For 9 tin-doped crystals, change in volume per atom and density of states near the Fermi level were calculated with r2SCAN, using VASP. The table gives the results.

| crystal | crystal structure | defect | change in volume (%) | DOS within 0.4 eV of the Fermi level (states/eV per atom) |
|---|---|---|---|---|
| Mg | hcp | Sn-doped, cell of 36 atoms | 0.12 | 0.348 |
| Al2Cu | P-3m1 | Sn-doped, +2% biaxial strain in the (0001) plane, cell of 27 atoms | 0.30 | 0.262 |
| Hf2TiCN2 | P-3m1 | Sn-doped, cell of 24 atoms | 0.70 | 0.329 |
| TiAlCo2 | Heusler | Sn-doped, cell of 32 atoms | 1.86 | 0.331 |
| Ti6Al16Ir7 | Fm-3m | Sn-doped, cell of 29 atoms | 1.86 | 0.377 |
| Pt2Si | I4/mmm | Sn-doped, cell of 24 atoms | 2.49 | 0.358 |
| YIr2Si2 | I4/mmm | Sn-doped, cell of 25 atoms | 2.72 | 0.297 |
| TiH2 | fluorite | Sn-doped, cell of 48 atoms | 2.91 | 0.460 |
| WMoSi3Ge | P4mm | Sn-doped, cell of 24 atoms | 2.94 | 0.136 |

No clear link between change in volume per atom and density of states near the Fermi level appears here. The density of states near the Fermi level ranges from 0.136 states/eV per atom for Sn-doped WMoSi3Ge to 0.460 states/eV per atom for Sn-doped TiH2.